This table holds calculated density and volume per atom for 20 crystals of space group I-42d. The method is SevenNet-0, and the program is SevenNet. The column with the mean atomic mass needs no calculation. The formula fixes it.

\begin{tabular}{lrrr}
\hline
crystal & density (g/cm³) & volume per atom (Å³) & mean atomic mass (u) \\
\hline
LiInTe2 & 4.616 & 33.900 & 94.2 \\
La4PbSb2 & 7.143 & 33.419 & 143.8 \\
HgZnTe2 & 6.570 & 32.931 & 130.3 \\
LiAlTe2 & 3.902 & 30.761 & 72.3 \\
SnS2 & 3.300 & 30.662 & 60.9 \\
InSn3 & 6.790 & 28.793 & 117.7 \\
GeSn3 & 6.727 & 26.458 & 107.2 \\
CdGeAs2 & 5.263 & 26.414 & 83.7 \\
SiSn3 & 6.169 & 25.854 & 96.1 \\
MgGeAs2 & 4.013 & 25.529 & 61.7 \\
CaLa2S4 & 4.502 & 23.506 & 63.7 \\
CdGeP2 & 4.421 & 23.194 & 61.7 \\
MgGeP2 & 2.915 & 22.626 & 39.7 \\
AlAgS2 & 3.792 & 21.784 & 49.7 \\
CuInS2 & 4.643 & 21.679 & 60.6 \\
LiGaS2 & 2.857 & 20.454 & 35.2 \\
MgGeN2 & 4.298 & 12.067 & 31.2 \\
Zn2SiO4 & 4.469 & 11.830 & 31.8 \\
AlCuO2 & 4.455 & 11.416 & 30.6 \\
ZrSi2N4 & 4.463 & 10.813 & 29.1 \\
\hline
\end{tabular}

The volume per atom ranges from 10.813 Å³ for ZrSi2N4 up to 33.900 Å³ for LiInTe2. Crystals with a larger volume per atom mostly have a higher mean atomic mass too. Compare SnS2 and SiSn3. The volume per atom of SnS2 is larger, 30.662 Å³ against 25.854 Å³, but its mean atomic mass is lower: 60.9 u against 96.1 u. The volume per atom of LiInTe2 is 33.900 Å³, that of La4PbSb2 33.419 Å³, close to each other. Yet the mean atomic mass is 94.2 u for LiInTe2 and 143.8 u for La4PbSb2. MgGeN2 12.067 Å³, MgGeP2 22.626 Å³, MgGeAs2 25.529 Å³. Going down the group, the volume per atom rises at each step.